## Crystals with the antifluorite structure, with calculated density, lattice parameter a, band gap and formation energy

Calculated data: density, lattice parameter a, band gap and formation energy of 6 crystals with the antifluorite structure. Method: r2SCAN+D3(BJ). Program: GPAW.

```
crystal	density (g/cm³)	a (Å)	band gap (eV)	formation energy (eV/atom)
Be2Si	2.106	5.2591	0.00	0.2547
Cd2Si	6.497	6.3709	0.00	0.2149
Zn2Si	5.414	5.7975	0.00	0.1124
Mg2Pb	5.454	6.7789	0.29	-0.1890
Mg2Si	2.035	6.3018	0.43	-0.2127
Mg2Sn	3.671	6.7150	0.26	-0.2670
```

A higher formation energy mostly goes with a smaller band gap in this table. Compare Mg2Pb with Mg2Sn. Mg2Pb has the higher formation energy (−0.1890 eV/atom against −0.2670 eV/atom), but its band gap is larger (0.29 eV against 0.26 eV). Be2Si has the highest formation energy in the table, 0.2547 eV/atom. Mg2Sn has the lowest formation energy, −0.2670 eV/atom. Crystals that contain magnesium number 3. On average their formation energy is −0.2229 eV/atom. For the remaining crystals it is 0.1940 eV/atom.